We calculate the ionisation energy, electron affinity and minimum direct gap of 9 films that contain aluminium with HSE06@PBE in GPAW 26.7.0, and the table below gives the results. Before these calculations, PBE relaxes all crystal structures.

| crystal | crystal structure | film | ionisation energy (eV) | electron affinity (eV) | minimum direct gap (eV) |
|---|---|---|---|---|---|
| YAl3N4(010) | Cm | 4.9 Å | 5.15 | 2.5 | 2.645 |
| AlGa2SbAs2(100) | I-4m2 | 4.2 Å | 5.32 | 3.7 | 1.626 |
| AlGa2As3(11-20) | P3m1 | 10.2 Å | 5.46 | 4.0 | 1.759 |
| Al2GaP2N(100) | I-4m2 | 7.3 Å | 5.50 | 3.8 | 1.658 |
| AlGa2SbPN(010) | – | 7 Å, Sb at the surface | 5.56 | 3.4 | 2.169 |
| AlGa2As2P(11-20) | P3m1 | 8.0 Å | 5.64 | 3.8 | 2.205 |
| Al4As3P(010) | Cm | 10.0 Å | 5.82 | 4.3 | 1.828 |
| Al3As2P(010) | Imm2 | 12.0 Å | 5.83 | 4.1 | 2.252 |
| AlGa2P3(010) | – | 12 Å, P at the surface | 5.95 | 4.1 | 2.471 |

- Sorting the rows by ionisation energy shows that the electron affinity mostly grows along with it, so a higher ionisation energy tends to mean a larger electron affinity.
- The tendency does not hold for AlGa2SbPN(010) and AlGa2As3(11-20). Although AlGa2SbPN(010) has the higher ionisation energy of the two, 5.56 eV against 5.46 eV, its electron affinity of 3.4 eV is smaller than the 4.0 eV of AlGa2As3(11-20).
- We split the table into the 3 crystals that contain nitrogen and the others. The mean electron affinity is 3.2 eV for the first group and 4.0 eV for the second.